Using SIESTA 5.4.2 at the RPBE level, I obtained the formation energy and band gap of 12 crystals of space group F-43m, as listed below.

```
crystal     formation energy (eV/atom)  band gap (eV)
TiSiO4                           -2.73           3.93
ZnAl4CdO8                        -2.37           3.11
Sc4ZnCdO8                        -2.82           3.02
CsRbPtCl6                        -1.48           1.91
KNaNbSbO6                        -1.85           1.57
CaLiZn2                          -0.11           0.00
Li2AgSn                          -0.34           0.00
Ni2AgSn                           0.17           0.00
Al5AgSe8                         -0.77           0.23
Al5AgS8                          -1.00           1.14
BaSrHfTiO6                       -3.19           2.37
Al5AgTe8                         -0.38           0.00
```

I find a steady fall in the band gap as one element is replaced by the next heavier one in its group: Al5AgS8 1.14 eV, Al5AgSe8 0.23 eV, Al5AgTe8 0.00 eV. Crystals with a larger band gap mostly have a lower formation energy. I note an exception in TiSiO4 and BaSrHfTiO6: TiSiO4 has the larger band gap (3.93 eV, against 2.37 eV for BaSrHfTiO6), while its formation energy of -2.73 eV/atom is higher than the -3.19 eV/atom of BaSrHfTiO6. I average the band gap separately: 2.80 eV for the 5 crystals that contain oxygen, and 0.47 eV for the rest.